## Crystals that contain silver: density and maximum zone-centre phonon frequency without LO shift

The table below lists the density and maximum zone-centre phonon frequency without LO shift of 13 crystals that contain silver, all calculated with PBE+D3 in SIESTA.

```
crystal               density (g/cm³)  max. phonon at Γ, no LO shift (cm⁻¹)
LiAgCl2 (R-3m)                  4.006                                 316.1
NaAgBrCl (R3m)                  4.297                                 175.2
Cs2AgSbI6 (P4/mmm)              4.667                                 129.5
K2Ag2TeSe (P4mm)                4.892                                 136.3
CsAgF2 (P4/mmm)                 5.285                                 268.1
LiAgO (I4/mmm)                  5.431                                 688.9
Na2Ag2TeSe (P4mm)               5.539                                 195.6
InAgTeS (I2_12_12_1)            5.545                                 286.9
InAgI4 (P2/m)                   5.585                                 153.3
Li2Ag2TeSe (P4mm)               6.050                                 309.6
Ag2BrCl (P4/nmm)                6.069                                 189.4
Ag2BrF (P4/nmm)                 6.479                                 341.1
Ag2IBr (P4/nmm)                 6.671                                 136.4
```

The density ranges from 4.006 g/cm³ for LiAgCl2 up to 6.671 g/cm³ for Ag2IBr. The maximum zone-centre phonon frequency without LO shift and the density show no obvious connection across these crystals.